## Shear modulus, formation energy and elastic constant C12 for a set of crystals that contain carbon

For 7 crystals that contain carbon, the table gives the shear modulus, formation energy and elastic constant C12 as calculated with PET-OMAD-S in UPET.

| crystal | structure | shear modulus (GPa) | formation energy (eV/atom) | C12 (GPa) |
|---|---|---|---|---|
| Nb2VCN2 | I4mm | 152.22 | −0.97 | 272 |
| HfWMoC3 | P3m1 | 144.19 | −0.28 | 169 |
| Rh2W2C | R-3m | 125.41 | −0.09 | 189 |
| ScZr2C3 | I4/mmm | 120.54 | −0.71 | 164 |
| Si5C | I-4m2 | 62.50 | 0.19 | 54 |
| HfTa2SiC4 | P3m1 | 62.33 | −0.03 | 120 |
| HfNb3Si2C6 | P3m1 | 60.12 | 0.02 | 128 |

The highest elastic constant C12 belongs to Nb2VCN2 (272 GPa), the lowest elastic constant C12 to Si5C (54 GPa). The formation energy tends to fall as the elastic constant C12 rises. Compare Rh2W2C with ScZr2C3: the elastic constant C12 is 189 GPa and 164 GPa, so Rh2W2C has the higher elastic constant C12. The formation energy of Rh2W2C (−0.09 eV/atom) is nevertheless higher than that of ScZr2C3 (−0.71 eV/atom). Of the crystals in the table, 3 contain silicon. Their mean elastic constant C12 is 101 GPa, against 198 GPa for the remaining ones.